Calculated volume per atom and density of crystals that contain tin

For 9 crystals that contain tin, the volume per atom and density were calculated with MACE-MPA-0. The calculations were run in MACE, and the results are collected in the table below. Mean atomic masses are taken from the formula of each crystal.

```
crystal	volume per atom (Å³)	density (g/cm³)	mean atomic mass (u)
CuAg2Sn (P2_1/m)	17.82	9.3	99
TaSn (P6_3/mmc)	27.14	9.2	150
HfSi2SnO8 (P2/m)	10.20	6.5	40
Ti3Sn (Pm-3n)	17.87	6.1	66
SnSiO4 (Cmmm)	10.21	5.7	35
Sn4Sb2BrCl (P2/m)	31.38	5.5	104
ZnCdSn2Sb4 (I-42m)	34.00	5.5	113
Si8GeSn3 (Cm)	24.08	3.8	54
Si2SnO6 (C222)	16.49	3.0	30
```

The volume per atom ranges from 10.20 Å³ for HfSi2SnO8 to 34.00 Å³ for ZnCdSn2Sb4. In general, the volume per atom rises with the mean atomic mass, though not in every case. The tendency does not hold for CuAg2Sn and Si8GeSn3. Of the two, CuAg2Sn has the higher mean atomic mass, at 99 u compared with 54 u. Its volume per atom, however, is smaller: 17.82 Å³ compared with 24.08 Å³. HfSi2SnO8 and Si2SnO6 form a second exception. HfSi2SnO8 has the higher mean atomic mass of the two, at 40 u against 30 u. Its volume per atom, however, is smaller than that of Si2SnO6, at 10.20 Å³ against 16.49 Å³.